For 13 point defects in crystals that contain platinum, the density of states near the Fermi level and substitution energy were calculated with PBE, using CP2K. The table collects the results.

| crystal | crystal structure | defect | DOS within 0.4 eV of the Fermi level (states/eV per atom) | substitution energy (eV) |
|---|---|---|---|---|
| Li2PtOsO6 | R-3 | V-doped, cell of 40 atoms | 0.3 | −3.848 |
| Pt2SiGe | Pmc2_1 | Ga-doped, cell of 32 atoms | 0.3 | −0.394 |
| AuPtSn4 | R-3m | Bi-doped, cell of 24 atoms | 0.5 | 0.358 |
| SrPt2 | cubic Laves | Ba-doped, cell of 24 atoms | 0.6 | 0.436 |
| Li2PtSb | F-43m | Bi-doped, cell of 32 atoms | 0.3 | 0.574 |
| In2Pt | antifluorite | Bi-doped, cell of 24 atoms | 0.4 | 0.607 |
| TiAl6Pt2 | I4/mmm | Zn-doped, cell of 36 atoms | 0.6 | 0.792 |
| MnPtSb | half-Heusler | Pb-doped, cell of 24 atoms | 0.4 | 0.804 |
| GaPt6Bi | P4/mmm | Ge-doped, cell of 32 atoms | 0.5 | 0.874 |
| PdPtSiGe | P2_1/m | Bi-doped, cell of 32 atoms | 0.3 | 1.365 |
| InPt5As | P4/mmm | Hg-doped, cell of 28 atoms | 0.3 | 1.607 |
| Ni3PtSi2Ge2 | Amm2 | Zn-doped, cell of 32 atoms | 0.4 | 1.736 |
| NiPtSiGe | Pm | Zn-doped, cell of 32 atoms | 0.4 | 2.000 |

The highest substitution energy belongs to Zn-doped NiPtSiGe (2.000 eV), the lowest substitution energy to V-doped Li2PtOsO6 (−3.848 eV). The substitution energy does not follow the density of states near the Fermi level in any clear way within this set.